## Density of states near the Fermi level and outward shift of the neighbours of point defects in crystals that contain nickel

We ran PBEsol calculations in the unnamed plane-wave code for 9 point defects in crystals that contain nickel. The table shows the resulting density of states near the Fermi level and outward shift of the neighbours.

| crystal | crystal structure | defect | DOS within 0.4 eV of the Fermi level (states/eV per atom) | mean outward shift of neighbours (Å) |
|---|---|---|---|---|
| YNi2B2C | I4/mmm | B vacancy, cell of 29 atoms | 0.3 | -0.2 |
| VCoNiSi3 | R3m | V vacancy (4-fold site), cell of 35 atoms | 0.3 | 0.1 |
| Al6Co3NiRu2 | Pmmm | Al-on-Co antisite (site 1 of 2), cell of 24 atoms | 0.4 | 0.1 |
| NiPdGe | Pmn2_1 | Ge-on-Pd antisite (site 1 of 2), cell of 24 atoms | 0.4 | 0.0 |
| CoNiSi2 | Pmc2_1 | Si vacancy (next to 2 Co, 4 Ni and 2 Si), cell of 31 atoms | 0.5 | 0.0 |
| Ti6Ni16Ge7 | Fm-3m | Ge vacancy (site 2 of 2), cell of 28 atoms | 0.7 | -0.1 |
| Mg3HfNi8 | R3m | Ni vacancy (site 1 of 4), cell of 35 atoms | 0.9 | -0.1 |
| Fe8Co3Ni | Pm-3m | Fe-on-Co antisite, cell of 24 atoms | 1.0 | 0.0 |
| Fe2Ni | Immm | Fe-on-Ni antisite, cell of 27 atoms | 1.1 | 0.0 |

Plot outward shift of the neighbours against density of states near the Fermi level for these crystals. The points show no clear pattern.